Computed ionisation energy, band gap and electron affinity of films with (11-20) faces

This data set holds 21 films with (11-20) faces with their ionisation energy, band gap and electron affinity, all calculated with HSEsol using VASP 6.6.1. The crystal structures had been relaxed with PBEsol before these calculations.

```
crystal                crystal structure                    film  ionisation energy (eV)  band gap (eV)  electron affinity (eV)
MgZn3O4(11-20)                       R3m                   4.8 Å                     6.9          3.390                     3.5
GaAlSb2(11-20)                       R3m                   6.5 Å                     5.1          0.298                     4.8
Si3Sn(11-20)                         R3m         6.1 Å, H-capped                     5.2          2.045                     3.2
AlIn2Sb2As(11-20)                   P3m1                   4.4 Å                     5.5          1.964                     3.5
Sn2TeSe(11-20)                      R-3m                   8.7 Å                     4.8          0.900                     3.9
Al2InP3(11-20)                      P3m1                   4.0 Å                     6.3          2.807                     3.5
Cd3TeSe2(11-20)                     P3m1                   4.4 Å                     6.2          2.728                     3.4
Al2AsP(11-20)                        R3m                   7.9 Å                     6.0          1.861                     4.2
Ba2SO(11-20)                        R-3m                   6.2 Å                     4.2          2.466                     1.7
SnPbSeS(11-20)                       R3m                   6.3 Å                     4.5          0.586                     3.9
AlBSbAs(11-20)                       R3m                   7.7 Å                     5.4          1.197                     4.2
Y6Sc3Al3Se4O14(11-20)                  –  8 Å, Se at the surface                     7.4          3.715                     3.7
KNaI2(11-20)                        R-3m                   7.1 Å                     6.0          4.175                     1.8
SiGeSn2(11-20)                       R3m         8.6 Å, H-capped                     4.9          1.506                     3.4
Pb2TeS(11-20)                       R-3m                   8.7 Å                     5.1          1.597                     3.5
ScTlSe2(11-20)                      R-3m                   7.8 Å                     5.2          1.815                     3.3
LuCuS2(11-20)                       P3m1                   7.6 Å                     5.5          2.741                     2.7
ZnCdHgTe3(11-20)                    P3m1                   6.7 Å                     5.6          1.997                     3.6
KBrO3(11-20)                         R3m                   5.9 Å                     7.8          6.065                     1.7
VInC2(11-20)                         R3m                   6.8 Å                     4.4          0.893                     3.5
Hg2TeSe(11-20)                       R3m                   6.7 Å                     5.6          1.327                     4.3
```

Of all entries, KBrO3(11-20) had the highest ionisation energy, at 7.8 eV, and Ba2SO(11-20) the lowest, at 4.2 eV. Where the ionisation energy was higher, the band gap was mostly larger too.

Not every pair followed it. AlBSbAs(11-20) had a higher ionisation energy than Ba2SO(11-20) (5.4 eV against 4.2 eV), but a band gap of 1.197 eV, which was smaller than the 2.466 eV of Ba2SO(11-20). The mean ionisation energy was 6.6 eV for the 4 crystals that contain oxygen and 5.4 eV for the rest.